The volume per atom, density and minimum direct gap of crystals of space group P6_3mc

None of the numbers below were measured. The volume per atom, density and minimum direct gap of these 10 crystals of space group P6_3mc were calculated with PBEsol in VASP 6.6.1.

| crystal | volume per atom (Å³) | density (g/cm³) | minimum direct gap (eV) |
|---|---|---|---|
| MgSn4O5 | 17.822 | 5.396 | 0.8 |
| TiSnO4 | 26.568 | 2.402 | 3.9 |
| LiSnN | 14.887 | 5.193 | 1.8 |
| AuCSN | 20.594 | 5.141 | 1.0 |
| Hg3AsSe4I | 28.556 | 7.233 | 1.2 |
| TiGeO4 | 22.634 | 2.256 | 4.4 |
| TiSiO4 | 20.602 | 1.880 | 4.1 |
| Ga2InP3 | 21.800 | 4.407 | 0.9 |
| LiZnSb | 19.826 | 5.418 | 0.4 |
| Mg2CdO3 | 13.294 | 4.351 | 1.1 |

The density generally moves against the minimum direct gap. Crystals with a larger minimum direct gap mostly show a lower density, even if not all of them do. The trend does not hold for Hg3AsSe4I and Ga2InP3. With 1.2 eV against 0.9 eV, Hg3AsSe4I is the one whose minimum direct gap is larger, but its density is higher (7.233 g/cm³ against 4.407 g/cm³). The series TiSiO4 4.1 eV, TiGeO4 4.4 eV, TiSnO4 3.9 eV shows no steady trend in minimum direct gap down the group. Among the 3 crystals that contain titanium, the mean minimum direct gap is 4.1 eV. The remaining crystals average 1.0 eV.